# Crystals that contain aluminium and their calculated effective electron mass and minimum direct gap

The table below collects the effective electron mass and minimum direct gap of 13 crystals that contain aluminium, all of which were calculated at the PBE level with SIESTA 5.4.2. The geometries entering these calculations stem from an earlier relaxation with PBEsol.

<table>
<tr><th>crystal</th><th>structure</th><th>electron mass (mₑ)</th><th>minimum direct gap (eV)</th></tr>
<tr><td>LiLu4AlS8</td><td>F-43m</td><td>0.378</td><td>1.04</td></tr>
<tr><td>BaTiAl2O6</td><td>R32</td><td>1.043</td><td>1.67</td></tr>
<tr><td>Al4GaInN6</td><td>Cm</td><td>0.272</td><td>2.50</td></tr>
<tr><td>YSc2Al3N6</td><td>Cm</td><td>0.336</td><td>1.22</td></tr>
<tr><td>Sc2AlGaP4</td><td>P3m1</td><td>1.940</td><td>1.54</td></tr>
<tr><td>LuAl2BO6</td><td>R32</td><td>0.440</td><td>3.57</td></tr>
<tr><td>ScAl4GaN6</td><td>Cm</td><td>0.295</td><td>3.58</td></tr>
<tr><td>LuAl3O6</td><td>R3</td><td>0.395</td><td>5.17</td></tr>
<tr><td>Sc2Al2InN5</td><td>R3m</td><td>0.471</td><td>1.72</td></tr>
<tr><td>Al2O3</td><td>R-3c</td><td>0.382</td><td>6.13</td></tr>
<tr><td>YAl4GaN6</td><td>Cm</td><td>0.271</td><td>3.06</td></tr>
<tr><td>NaLiAl2O4</td><td>C2/m</td><td>0.434</td><td>5.68</td></tr>
<tr><td>AlGa2P3</td><td>P3m1</td><td>0.373</td><td>2.04</td></tr>
</table>

At one end of the range of effective electron masses stands Sc2AlGaP4 with 1.940 mₑ, at the other YAl4GaN6 with 0.271 mₑ. Across the table, the minimum direct gap and the effective electron mass appear largely unrelated.

Calculations of this kind do not show whether all of these crystals can be made, and some of them exist only on paper.